**Values of formation energy, volume per atom and density of states near the Fermi level for crystals of four elements**

We calculated the formation energy, volume per atom and density of states near the Fermi level of 11 crystals of four elements with PBE, using VASP, and collected the results in this table.

| crystal | structure | formation energy (eV/atom) | volume per atom (Å³) | DOS within 0.2 eV of the Fermi level (states/eV per atom) |
|---|---|---|---|---|
| Li3Ag3AsN | P3m1 | 0.05 | 15.35 | 0.1 |
| HfNi3Si3Ge | Pm | -0.41 | 13.85 | 0.4 |
| CoNi2RuB4 | Pm | -0.29 | 8.47 | 0.4 |
| Mg2CdSn2S5 | I4/mmm | -0.77 | 21.56 | 0.1 |
| TiVSiGe | Pmm2 | -0.33 | 14.79 | 0.7 |
| Sc4AlGeC2 | P-6m2 | -0.58 | 17.29 | 0.4 |
| Hf2VCN2 | P3m1 | -1.29 | 10.98 | 0.4 |
| AlCoRuSn | P4mm | -0.25 | 14.42 | 0.4 |
| ZrInCN | P4/mmm | -0.12 | 13.24 | 0.2 |
| TiVCN | R3m | -1.06 | 9.35 | 0.4 |
| Ni2Cu3AgSn2 | Amm2 | -0.01 | 14.81 | 0.5 |

Knowing the volume per atom of a crystal here doesn't tell you much about its density of states near the Fermi level. The largest volume per atom in the table belongs to Mg2CdSn2S5, at 21.56 Å³, and the smallest volume per atom belongs to CoNi2RuB4, at 8.47 Å³.